# Calculated band gaps for crystals of space group P2/m

Below are band gaps of 15 crystals of space group P2/m. None of the values is measured. They were computed in GPAW 26.7.0 with PBE0@PBE. All crystal structures come from an earlier relaxation with PBE+D3(BJ). Unlike the other columns, the mean atomic mass is taken from the formula.

| crystal | mean atomic mass (u) | band gap (eV) |
|---|---|---|
| AgAsH4O4 | 25.1 | 3.1 |
| YAgH4O4 | 26.5 | 4.2 |
| AgSbH4O4 | 29.8 | 2.6 |
| AgBiH4O4 | 38.5 | 3.5 |
| Al4Se3S3 | 44.1 | 2.0 |
| TaSbF8 | 45.5 | 4.7 |
| SiSnS4 | 45.8 | 2.0 |
| PtSnS4 | 73.7 | 1.9 |
| Ga4TeSe2S | 74.6 | 2.1 |
| SnSeS | 76.6 | 2.0 |
| PtSnSe2S2 | 89.3 | 1.3 |
| AgSbBr4 | 91.5 | 3.4 |
| TaSbBr8 | 94.2 | 1.8 |
| W2Se3S | 106.1 | 1.9 |
| Bi2Se2S | 121.6 | 1.4 |

TaSbF8 has the largest band gap in the table: 4.7 eV. PtSnSe2S2 has the smallest: 1.3 eV. Sorting by band gap roughly reverses the order by mean atomic mass. The crystals with a larger band gap mostly show a lower mean atomic mass. Not every pair fits. For AgSbBr4, the band gap is 3.4 eV, larger than the 2.0 eV of Al4Se3S3. Its mean atomic mass of 91.5 u is higher than the 44.1 u of Al4Se3S3. The tendency also breaks for TaSbF8 and AgAsH4O4. TaSbF8 leads in band gap with 4.7 eV to 3.1 eV. Its mean atomic mass of 45.5 u is nonetheless higher than the 25.1 u found for AgAsH4O4. The series AgAsH4O4 3.1 eV, AgSbH4O4 2.6 eV, AgBiH4O4 3.5 eV changes one element, moving down its group. The band gap rises at some steps and falls at others. Split the table by whether the crystals contain sulfur. The 8 that do average 1.8 eV in band gap. The rest average 3.3 eV.